**Results of a calculation of mean nearest-neighbour distance and density for crystals that contain carbon**

We calculated the mean nearest-neighbour distance and density of 11 crystals that contain carbon with PET-OMAD-S+D3(BJ) as implemented in UPET 0.3.1, and the table that follows reports the values obtained. The mean atomic mass listed for each crystal follows from its formula alone and does not come from the calculations.

| crystal | mean atomic mass (u) | mean nearest-neighbour distance (Å) | density (g/cm³) |
|---|---|---|---|
| HfSi3C4 (R3m) | 38.8 | 1.91 | 5.639 |
| SiSnC2 (P6_3mc) | 42.7 | 1.94 | 5.530 |
| Si5PbC6 (P3m1) | 35.0 | 1.90 | 5.148 |
| ZnCdC2O6 (R-3) | 29.8 | 1.47 | 4.854 |
| Rb2PdC2 (P-3m1) | 60.3 | 2.12 | 4.083 |
| ZrSi4C5 (R3m) | 26.4 | 1.90 | 3.899 |
| Si7GeC8 (P3m1) | 22.8 | 1.88 | 3.662 |
| SiC (wurtzite) | 20.0 | 1.87 | 3.272 |
| CO2 (P4_12_12) | 14.7 | 1.37 | 3.272 |
| CO2 (Fddd) | 14.7 | 1.37 | 3.024 |
| CO2 (Pbcn) | 14.7 | 1.17 | 1.622 |

A general tendency emerges from the data, in that a larger mean nearest-neighbour distance is usually found in crystals with a higher mean atomic mass. An exception to the trend appears when ZnCdC2O6 is compared with Si7GeC8. The mean atomic mass of ZnCdC2O6, 29.8 u, is higher than that of Si7GeC8, 22.8 u, and still its mean nearest-neighbour distance is smaller, 1.47 Å against 1.88 Å.